The table lists the effective hole mass and band gap of 13 crystals that contain selenium, calculated with PBE+rVV10L in VASP. Before these calculations, all structures were relaxed with PBE+D3(BJ). The mean atomic mass is not a result of the calculations but follows directly from the chemical formula.

| crystal | structure | hole mass (mₑ) | mean atomic mass (u) | band gap (eV) |
|---|---|---|---|---|
| Hf2Se3S | Cm | 0.31 | 104 | 0.355 |
| Mo4Te2Se5S | Pm | 1.14 | 89 | 0.452 |
| As2Se3 | C2/m | 0.27 | 77 | 0.504 |
| Se5O | C2 | 0.45 | 68 | 0.559 |
| WMoTe2Se2 | P3m1 | 1.03 | 115 | 0.589 |
| SnSeS | Cm | 0.64 | 77 | 0.696 |
| AlGa3In4Se4S4 | Pm | 0.26 | 71 | 0.745 |
| WSeS | R3m | 0.70 | 98 | 0.821 |
| AlGaIn2Se2S2 | Pm | 0.29 | 69 | 0.962 |
| Al3GaIn4Se4S4 | Pm | 0.32 | 66 | 1.045 |
| AlAsSe2S2 | P-4 | 0.62 | 54 | 1.139 |
| Al2AsPSe4S4 | P-4 | 0.89 | 50 | 1.272 |
| Al2AsPSe4S4 | P2 | 0.88 | 50 | 1.276 |

The band gap shows no systematic dependence on the effective hole mass among these crystals. The effective hole mass of Mo4Te2Se5S, 1.14 mₑ, is the largest effective hole mass in the set. At the other end lies AlGa3In4Se4S4, with 0.26 mₑ. The 3 crystals that contain indium have a mean effective hole mass of 0.29 mₑ, the others one of 0.69 mₑ.